## Poisson's ratio and c-axis lattice thermal conductivity at 300 K of crystals of space group P-4m2

Below, 7 crystals of space group P-4m2 with their Poisson's ratio and c-axis lattice thermal conductivity at 300 K, each value calculated at the PBEsol level in VASP.

| crystal | Poisson's ratio | c-axis lattice thermal conductivity at 300 K (W/(m K)) |
|---|---|---|
| ZnHgS2 | 0.35 | 2.2 |
| MgCdTe2 | 0.35 | 4.7 |
| AlGa2InAs4 | 0.27 | 11.4 |
| ScAlGa2N4 | 0.32 | 30.2 |
| GaAlSb2 | 0.26 | 31.1 |
| GaBAs2 | 0.22 | 42.3 |
| SiC3 | 0.15 | 220.8 |

In most cases, the crystal with the higher Poisson's ratio has the lower c-axis lattice thermal conductivity at 300 K. Compare ScAlGa2N4 with AlGa2InAs4: Poisson's ratio 0.32 against 0.27, so ScAlGa2N4 has the higher Poisson's ratio. Its c-axis lattice thermal conductivity at 300 K, 30.2 W/(m K), is still higher than the 11.4 W/(m K) of AlGa2InAs4.